Using UPET, the Poisson's ratio, Debye temperature and mean nearest-neighbour distance of the 15 crystals that contain niobium collected in this table were computed with PET-OMAD-S. Unlike the other columns, the mean atomic mass comes from the formula alone, not from the calculations.

\begin{tabular}{lrrrrr}
\hline
crystal & structure & mean atomic mass (u) & Poisson's ratio & elastic Debye temperature (K) & mean nearest-neighbour distance (Å) \\
\hline
NbVC & P3m1 & 52.0 & 0.349 & 452.83 & 2.0784 \\
HfNbCN & P3m1 & 74.4 & 0.266 & 539.92 & 2.2523 \\
TiNbC2 & P2/m & 41.2 & 0.247 & 732.77 & 2.1653 \\
NbN & rock salt & 53.5 & 0.293 & 676.47 & 2.1896 \\
TiNb2Al9 & C2/m & 39.7 & 0.185 & 597.27 & 2.6958 \\
NbMo & P4/nmm & 94.4 & 0.356 & 338.85 & 2.7435 \\
NbInO4 & P2/c & 45.3 & 0.337 & 457.73 & 1.9555 \\
Nb8CN7 & C2/m & 53.3 & 0.260 & 677.29 & 2.1868 \\
Nb3B2C & Amm2 & 52.1 & 0.269 & 597.24 & 1.9631 \\
NbMo & R-3m & 94.4 & 0.401 & 280.46 & 2.7055 \\
Ti2TaNbSi4 & Pmmm & 60.2 & 0.327 & 400.45 & 2.5595 \\
Nb2C & P-3m1 & 65.9 & 0.353 & 386.89 & 2.1817 \\
Ta2NbW3C5 & P1 & 96.9 & 0.275 & 507.97 & 2.1596 \\
Nb2Cd3SbP3 & R3m & 82.0 & 0.385 & 231.87 & 2.4892 \\
HfNbC2 & P4/nmm & 73.9 & 0.236 & 569.95 & 2.2303 \\
\hline
\end{tabular}

There is a general tendency for the Poisson's ratio to be lower where the Debye temperature is higher. An exception is NbN: its Debye temperature (676.47 K) is higher than that of HfNbCN (539.92 K), yet its Poisson's ratio, 0.293, is higher than that of HfNbCN (0.266). Averaged over the 3 entries that contain nitrogen, the Debye temperature is 631.23 K, whereas the remaining crystals average 462.86 K.